Calculated density, elastic constant C13 and elastic constant C11 of crystals of space group P4mm

Consider the 7 crystals of space group P4mm in the table below, whose density, elastic constant C13 and elastic constant C11 have been obtained from PBEsol calculations run in VASP.

| crystal | density (g/cm³) | C13 (GPa) | C11 (GPa) |
|---|---|---|---|
| Nb2W2CN | 12.81 | 207 | 538.30 |
| MnFeNiPt | 12.05 | 164 | 348.03 |
| ScAl2InN4 | 5.44 | 136 | 427.50 |
| W2Si3Ge | 10.55 | 101 | 417.27 |
| Sr2TiPbO6 | 6.22 | 79 | 194.08 |
| ZnAlIn | 5.78 | 50 | 71.87 |
| KNaAl2Ge2 | 3.09 | 15 | 52.67 |

Of all the crystals in the table, Nb2W2CN has the highest density, 12.81 g/cm³, and KNaAl2Ge2 the lowest, 3.09 g/cm³. There is a general tendency for the elastic constant C13 to be higher in crystals whose density is higher, even if not every pair follows it. One exception is Sr2TiPbO6 compared with ScAl2InN4. Its density of 6.22 g/cm³ exceeds the 5.44 g/cm³ of ScAl2InN4, while its elastic constant C13 of 79 GPa is lower than the 136 GPa of ScAl2InN4. The 3 crystals that contain aluminium have a mean density of 4.77 g/cm³, while the others average 10.41 g/cm³.